**Table of lattice parameter b, volume per atom and lattice parameter c for crystals of space group Pc that contain sulfur**

Calculations with PET-OMAD-S in UPET 0.3.1 provided the lattice parameter b, volume per atom and lattice parameter c of the 7 crystals of space group Pc that contain sulfur in the table.

| crystal | b (Å) | volume per atom (Å³) | c (Å) |
|---|---|---|---|
| Cd2Pb2TeSe2S | 8.38 | 25.916 | 7.239 |
| MgCdSeS | 8.31 | 25.265 | 7.189 |
| Zn2Cd4Se3S3 | 8.19 | 24.439 | 7.077 |
| GeSeS | 8.01 | 25.072 | 6.154 |
| HfTiS4 | 6.08 | 18.475 | 6.236 |
| Cu3PS4 | 6.95 | 17.314 | 6.736 |
| Fe2GeSeS2 | 5.61 | 14.071 | 5.716 |

The largest lattice parameter c in the table is found for Cd2Pb2TeSe2S, with 7.239 Å. The smallest lattice parameter c is that of Fe2GeSeS2, with 5.716 Å. Crystals with a larger lattice parameter b tend to have a larger lattice parameter c, although not without exception. Compared with HfTiS4, GeSeS has a larger lattice parameter b (8.01 Å against 6.08 Å) and nevertheless a smaller lattice parameter c (6.154 Å against 6.236 Å). For the 3 crystals that contain cadmium, the mean lattice parameter c is 7.168 Å. For the remaining crystals it is 6.210 Å.